Notes on crystals that contain nitrogen: volume per atom, density and band gap

The table below covers 10 crystals that contain nitrogen. Its columns give the volume per atom, density and band gap. None of these values was measured. They come from PBEsol+D3 calculations in GPAW.

| crystal | structure | volume per atom (Å³) | density (g/cm³) | band gap (eV) |
|---|---|---|---|---|
| H4NF | P6_3mc | 9.7 | 1.062 | 6.3 |
| Si2N2O | Cmc2_1 | 11.9 | 2.791 | 5.0 |
| Al2PN | P-4m2 | 14.7 | 2.803 | 0.0 |
| AlN | zinc blende | 10.4 | 3.258 | 3.2 |
| Al5GaN6 | P3m1 | 10.7 | 3.750 | 3.4 |
| Al2GaPN2 | P2_1 | 13.4 | 3.780 | 2.6 |
| GaB2PN2 | I-4m2 | 9.6 | 4.337 | 0.7 |
| Al2Ga2AsN3 | P3m1 | 13.2 | 4.881 | 0.0 |
| Ga4SbN3 | P-43m | 15.1 | 6.091 | 0.0 |
| GaInN2 | Pmn2_1 | 13.3 | 6.614 | 0.4 |

Compare the band gap with the density. On the whole, a larger band gap comes with a lower density. The tendency does not always hold. For Al2GaPN2 the band gap is 2.6 eV, for Al2PN it is 0.0 eV. The density of Al2GaPN2 is 3.780 g/cm³, which is higher than the 2.803 g/cm³ of Al2PN. Among the crystals that contain gallium, 6 in all, the mean density is 4.909 g/cm³. Among the others it is 2.478 g/cm³.

These results say nothing about whether each crystal can be made. Some of them exist only on paper.